Calculated band gaps of crystals that contain magnesium

The table lists the band gaps of 11 crystals that contain magnesium, calculated with r2SCAN in GPAW. All structures were taken from prior relaxations with PBE. Unlike the other columns, the mean atomic mass came from the formula rather than from the calculations.

| crystal | structure | band gap (eV) | mean atomic mass (u) |
|---|---|---|---|
| MgSnP2 | P3m1 | 0.000 | 51 |
| Mg2PdPt | Heusler | 0.000 | 88 |
| LaY4Mg5 | P4/mmm | 0.000 | 62 |
| MgSiSb2 | R-3m | 0.000 | 74 |
| Mg2HgTe2Se | I-4m2 | 1.215 | 97 |
| MgZn3O4 | P3m1 | 1.598 | 36 |
| MgCdSeS | Pmm2 | 2.069 | 62 |
| Mg2SnO4 | spinel | 2.537 | 33 |
| MgZnS2 | P3m1 | 2.944 | 38 |
| Mg2ZnO3 | P-3m1 | 3.641 | 27 |
| MgTiO3 | C2/c | 4.359 | 24 |

The mean band gap was 3.034 eV for the 4 crystals that contain oxygen and 0.890 eV for all other entries. The mean atomic mass mostly fell as the band gap rose across the table. An exception appeared between Mg2HgTe2Se and MgSnP2. The band gap was 1.215 eV for Mg2HgTe2Se and 0.000 eV for MgSnP2, but the mean atomic mass was 97 u and 51 u, so the mean atomic mass of Mg2HgTe2Se was higher.